### Calculated electron affinity and ionisation energy for sheets that contain sulfur

Here you will find 15 sheets that contain sulfur, each with its electron affinity and ionisation energy as calculated in GPAW 26.7.0 at the PBE0@PBE level. Before these calculations, all structures had been relaxed with PBE+D3(BJ).

```
crystal            form  electron affinity (eV)  ionisation energy (eV)
BiSbTe2S       2 layers                    4.05                   5.291
WS2            2 layers                    3.31                   5.862
MoS2           2 layers                    3.56                   5.999
Sb2S3      single layer                    3.63                   6.069
WMoS4      single layer                    3.35                   6.378
PtSnSe2S2      2 layers                    4.29                   6.482
GaS            4 layers                    3.42                   6.504
InS            4 layers                    4.25                   6.619
GaInSeS    single layer                    3.85                   6.748
SnSeS      single layer                    4.67                   7.010
ZrHfS4         2 layers                    4.58                   7.224
HfS2       single layer                    4.44                   7.239
Sn2SeS3    single layer                    4.68                   7.351
GeSnS4         2 layers                    5.06                   7.395
SnS2           4 layers                    4.67                   7.558
```

As a rule, the ionisation energy and the electron affinity go up together here, though not in every case. It does not hold for WMoS4 and BiSbTe2S. Here the crystal with the higher ionisation energy, WMoS4 (6.378 eV against 5.291 eV), is also the one whose electron affinity is smaller (3.35 eV against 4.05 eV). Looking at the ionisation energy, BiSbTe2S is at the low end of the table with 5.291 eV and SnS2 at the high end with 7.558 eV. With an ionisation energy of 6.482 eV, PtSnSe2S2 is very close to GaS at 6.504 eV. In electron affinity, however, the two are well apart, at 4.29 eV and 3.42 eV. Averaged over the 5 crystals that contain tin, the ionisation energy is 7.159 eV. For the rest it is 6.393 eV.